For 7 crystals that contain zirconium, we report the band gaps as obtained from calculations with revPBE, run in GPAW 26.7.0. The calculations start from crystal structures that had previously been relaxed with LDA. The mean atomic mass in the table is not a result of the calculations but follows directly from the chemical formula.

```
crystal          band gap (eV)  mean atomic mass (u)
ZrSiN2O (Cc)               3.5                 32.66
ZrTiMn2O6 (R3)             1.2                 34.50
ZrO2 (I4_1/amd)            3.8                 41.07
ZrO2 (fluorite)            3.3                 41.07
Zr4As5P3 (Pm)              0.0                 69.37
ZrTaC2 (R-3m)              0.0                 74.05
Zr4Bi5P3 (Pm)              0.0                125.23
```

Splitting the table into the 4 crystals that contain oxygen and all others gives mean band gaps of 2.9 eV and 0.0 eV, respectively. The band gaps and mean atomic masses in the table broadly move in opposite directions, so that a crystal with a larger band gap usually has a lower mean atomic mass. Set against ZrTiMn2O6, ZrO2 (I4_1/amd) breaks the pattern: with 3.8 eV its band gap is larger than the 1.2 eV of ZrTiMn2O6, but with 41.07 u its mean atomic mass is higher than the 34.50 u of ZrTiMn2O6. As is usual for revPBE, the calculated band gaps tend to fall below the measured ones.